The table below lists the calculated effective electron mass, minimum direct gap and effective hole mass of 7 crystals of four elements, obtained with PW91 in GPAW 26.7.0. Before these calculations, all structures were relaxed with r2SCAN. The mean atomic mass is included for reference. It follows from the formula and is not an outcome of the calculations.

```
crystal     structure  electron mass (mₑ)  minimum direct gap (eV)  hole mass (mₑ)  mean atomic mass (u)
Na2YAgBr6       Fm-3m                 0.4                     3.04             0.7                  72.2
CaMg2CdO4          Cm                 0.3                     2.01             2.6                  33.1
Zn4TeSeS2          Cm                 0.1                     0.91             0.3                  66.5
Cs2SrV4O12     P4/mmm                 2.3                     2.60             2.9                  39.4
MgZnCd4S6        P3m1                 0.2                     1.37             0.5                  61.0
TiSn2Pb3O9         Pm                 0.4                     2.04             0.8                  70.1
MgZnSi2As4        I-4                 0.1                     1.13             0.2                  55.7
```

The effective hole mass spans from 0.2 mₑ for MgZnSi2As4 up to 2.9 mₑ for Cs2SrV4O12. Broadly, crystals with a larger effective hole mass also tend to have a larger effective electron mass. CaMg2CdO4 does not fit this tendency: its effective hole mass is larger than that of Na2YAgBr6 (2.6 mₑ against 0.7 mₑ), yet its effective electron mass is smaller (0.3 mₑ against 0.4 mₑ). The mean effective hole mass is 2.1 mₑ among the 3 crystals that contain oxygen and 0.4 mₑ among the rest. Calculations of this kind do not tell us whether all of these crystals can actually be made, and some of them exist only on paper.